Calculated minimum direct gap, ionisation energy, electron affinity and mean nearest-neighbour distance of films with (100) faces

Calculated values of minimum direct gap, ionisation energy, electron affinity and mean nearest-neighbour distance are reported here for 10 films with (100) faces. All calculations used HSE06 as implemented in the unnamed code.

| crystal | crystal structure | film | minimum direct gap (eV) | ionisation energy (eV) | electron affinity (eV) | mean nearest-neighbour distance (Å) |
|---|---|---|---|---|---|---|
| MgAg2GeTe4(100) | I-42m | 9.5 Å | 0.96 | 5.66 | 4.8 | 2.63 |
| CdHgS2(100) | Pna2_1 | 10.8 Å | 1.81 | 6.28 | 4.5 | 2.48 |
| Pb3O4(100) | Pbam | 10.2 Å | 2.66 | 6.66 | 4.3 | 2.20 |
| GaAg2BS4(100) | I-4 | 13.7 Å | 2.38 | 6.32 | 4.1 | 2.12 |
| Ca2PtO4(100) | Pbam | 14.3 Å | 1.70 | 5.20 | 3.6 | 2.09 |
| Zn3Hg2Se5(100) | Imm2 | 4.1 Å | 2.64 | 6.17 | 3.5 | 2.43 |
| Ga2O3(100) | Pbcn | 7.4 Å | 4.22 | 7.47 | 3.3 | 1.89 |
| BeAg2SnS4(100) | I-4 | 5.6 Å | 2.97 | 6.14 | 3.3 | 2.20 |
| Mg2SbN3(100) | Cmc2_1 | 15.4 Å | 2.74 | 5.58 | 2.8 | 1.99 |
| TaZn2N3(100) | Cmc2_1 | 14.6 Å | 3.70 | 6.18 | 2.7 | 1.94 |

Minimum direct gap and electron affinity tend to move in opposite directions here. Crystals with a larger minimum direct gap mostly show a smaller electron affinity. Pb3O4(100) and Ca2PtO4(100) do not follow this tendency. Pb3O4(100) has the larger minimum direct gap (2.66 eV against 1.70 eV), but its electron affinity is larger (4.3 eV against 3.6 eV). Of all entries, MgAg2GeTe4(100) shows the largest electron affinity (4.8 eV) and TaZn2N3(100) the smallest (2.7 eV).